Each row is one of 10 crystals of space group R3m. The columns give maximum zone-centre phonon frequency without LO shift, elastic constant C12 and elastic constant C33. Every value was calculated with PBE, using VASP.

```
crystal      max. phonon at Γ, no LO shift (cm⁻¹)  C12 (GPa)  C33 (GPa)
Al4GaSb2As3                                 358.9         34     118.02
LiGaS2                                      420.1         71     111.22
MgScGaO4                                    643.4        125     226.89
AlInP2                                      407.9         45     138.57
Cd4HgS5                                     279.9         42      86.74
AlInAs2                                     338.1         36     113.26
Al2In3SbAs4                                 337.9         49     101.83
HgCdSe2                                     169.1         34      71.03
LiYTe2                                      272.7         17      22.95
CsLaNF                                      400.1         42      74.76
```

Sorting by maximum zone-centre phonon frequency without LO shift roughly sorts by elastic constant C33 too. The crystals with a higher maximum zone-centre phonon frequency without LO shift mostly show a higher elastic constant C33. Compare LiGaS2 with Al4GaSb2As3. The maximum zone-centre phonon frequency without LO shift of LiGaS2 is higher, at 420.1 cm⁻¹ against 358.9 cm⁻¹. The elastic constant C33 of LiGaS2 is lower, at 111.22 GPa against 118.02 GPa. This breaks the trend.

Of the crystals listed, 3 contain gallium. On average, their maximum zone-centre phonon frequency without LO shift is 474.1 cm⁻¹. For the others it is 315.1 cm⁻¹. At the top of the maximum zone-centre phonon frequency without LO shift range is MgScGaO4, with 643.4 cm⁻¹. At the bottom is HgCdSe2, with 169.1 cm⁻¹.

These are calculated crystals. Some have not been made and exist only on paper. The calculations do not show which can be.